Exercise: formation energy, bulk modulus, Debye temperature and Young's modulus for crystals that contain silver

Below are 14 crystals that contain silver. For each one the formation energy, bulk modulus, Debye temperature and Young's modulus were calculated with PET-MAD-S 1.6, using UPET.

\begin{tabular}{lrrrr}
\hline
crystal & formation energy (eV/atom) & bulk modulus (GPa) & elastic Debye temperature (K) & Young's modulus (GPa) \\
\hline
CuAgSn (R3m) & 0.2269 & 83 & 214 & 67.76 \\
Ga2Ag9Sn (P-3m1) & 0.0406 & 75 & 172 & 47.24 \\
YGaAg2H8 (I-4) & 0.0249 & 50 & 275 & 44.00 \\
Al3Cu4Ag3 (P3m1) & 0.0128 & 107 & 325 & 112.99 \\
Al3Ag (Cu3Au type) & 0.0115 & 95 & 359 & 95.59 \\
AgAuSn2 (P-3m1) & -0.0379 & 64 & 174 & 57.80 \\
Ag3Au (Cu3Au type) & -0.0451 & 95 & 198 & 78.97 \\
Cu3AgHg2Sn2Te8 (C2) & -0.1922 & 46 & 168 & 43.78 \\
In3AgSb2Te2 (P-4m2) & -0.3035 & 42 & 165 & 39.74 \\
CdAg2SiS4 (I-42m) & -0.5846 & 60 & 230 & 46.09 \\
LiAl2AgSe4 (I-4) & -1.0068 & 46 & 249 & 51.37 \\
NaAgBr2 (P3m1) & -1.2233 & 31 & 181 & 32.07 \\
Mg2AlAgS4 (Ama2) & -1.2765 & 63 & 314 & 55.02 \\
NaAgCl2 (R-3m) & -1.3749 & 36 & 207 & 31.08 \\
\hline
\end{tabular}

There is a trend. A higher Young's modulus tends to go with a higher bulk modulus. Compare LiAl2AgSe4 and CdAg2SiS4. The Young's modulus is higher for LiAl2AgSe4, 51.37 GPa against 46.09 GPa. Still, the bulk modulus of LiAl2AgSe4 is lower, 46 GPa against 60 GPa. Of all the crystals, Al3Cu4Ag3 has the highest Young's modulus. It is 112.99 GPa. At the other end stands NaAgCl2, with 31.08 GPa. These calculations do not show whether all of these crystals can be made. Some exist only on paper.